Crystals of space group R3m compared by minimum direct gap, refractive index and minimum optical phonon frequency

We calculated the minimum direct gap, refractive index and minimum optical phonon frequency for 8 crystals of space group R3m, using PBEsol in VASP, and collected the results in the table that follows.

\begin{tabular}{lrrr}
\hline
crystal & minimum direct gap (eV) & long-wavelength refractive index & min. optical phonon at Γ (cm⁻¹) \\
\hline
KAsCO & 3.1 & 1.701 & 47 \\
Al2O3 & 4.1 & 1.815 & 226 \\
Ca2TeSe & 2.5 & 2.054 & 26 \\
TiSnPb2O6 & 2.7 & 2.600 & -101 \\
ZrTiPb2O6 & 2.7 & 2.630 & -67 \\
ScAl2InN4 & 2.4 & 2.744 & 123 \\
Tl3SbO3 & 1.6 & 2.918 & 20 \\
ScAlIn2N4 & 1.6 & 2.943 & 104 \\
\hline
\end{tabular}

On the whole, the larger the minimum direct gap, the lower the refractive index, as a rule rather than without fail. An exception is ZrTiPb2O6: its minimum direct gap is larger than that of Ca2TeSe (2.7 eV against 2.5 eV), yet its refractive index is higher (2.630 against 2.054). If you run down the column, ScAlIn2N4 has the highest refractive index at 2.943, and KAsCO has the lowest at 1.701. If you see a minus sign in front of a phonon frequency here, read it as an imaginary frequency. That means the structure, as it stands, is not stable.